Lattice parameter b, density and formation energy of crystals of space group Pm

This table covers 7 crystals of space group Pm. It gives their lattice parameter b, density and formation energy, calculated with rVV10. The program was Quantum ESPRESSO 7.5. The mass column needs no calculation. The formula fixes it.

| crystal | b (Å) | density (g/cm³) | mean atomic mass (u) | formation energy (eV/atom) |
|---|---|---|---|---|
| GeSnSeS | 3.9898 | 4.928 | 75.6 | -0.4327 |
| InBiTeS2 | 4.0593 | 6.086 | 103.1 | -0.4094 |
| Ge2SnPbSe4 | 4.1392 | 6.005 | 98.4 | -0.3675 |
| In2Bi2Te3S3 | 4.1644 | 6.270 | 112.7 | -0.3603 |
| Ge2Sn2TeSe2S | 4.0989 | 5.239 | 87.5 | -0.3148 |
| In2Bi2Te5S | 4.3651 | 6.711 | 131.8 | -0.2628 |
| GeSnTeSe | 4.2344 | 5.572 | 99.5 | -0.2448 |

The lattice parameter b and the formation energy tend to rise together. A larger lattice parameter b usually comes with a higher formation energy. Compare Ge2SnPbSe4 and Ge2Sn2TeSe2S. The lattice parameter b of Ge2SnPbSe4 is larger: 4.1392 Å against 4.0989 Å. But its formation energy is lower: -0.3675 eV/atom against -0.3148 eV/atom. Of all entries, In2Bi2Te5S has the largest lattice parameter b: 4.3651 Å. At the other end is GeSnSeS, with 3.9898 Å.